### Crystals of space group C2: effective electron mass and band gap

The table lists the effective electron mass and band gap of 11 crystals of space group C2, calculated with LDA in SIESTA. Before these calculations, the structures had been relaxed with a different method, PBEsol. Unlike the calculated properties, the mean atomic mass requires nothing beyond the formula.

| crystal | electron mass (mₑ) | mean atomic mass (u) | band gap (eV) |
|---|---|---|---|
| ZnHg2Te3 | 0.3 | 141.6 | 0.41 |
| MgZn3Ge4O12 | 0.3 | 35.1 | 2.16 |
| Mg3ZnGe4O12 | 0.3 | 31.0 | 2.30 |
| MgZn2CdSi2O8 | 0.3 | 32.3 | 2.63 |
| Y2Sc2GaInN6 | 0.4 | 44.7 | 1.01 |
| ScInSi2O7 | 0.5 | 29.8 | 3.49 |
| AlGaP2Se8 | 0.6 | 65.9 | 0.86 |
| GeSeS | 0.6 | 61.2 | 1.64 |
| AlGaP2S8 | 0.7 | 34.6 | 1.70 |
| KInP2S7 | 1.4 | 40.0 | 1.91 |
| RbK3Ta4O12 | 2.8 | 55.9 | 3.48 |

Of the crystals in the table, 4 contain zinc. Their mean effective electron mass is 0.3 mₑ, against 1.0 mₑ for the remaining crystals. Sorted by effective electron mass, the crystals show no systematic order in mean atomic mass.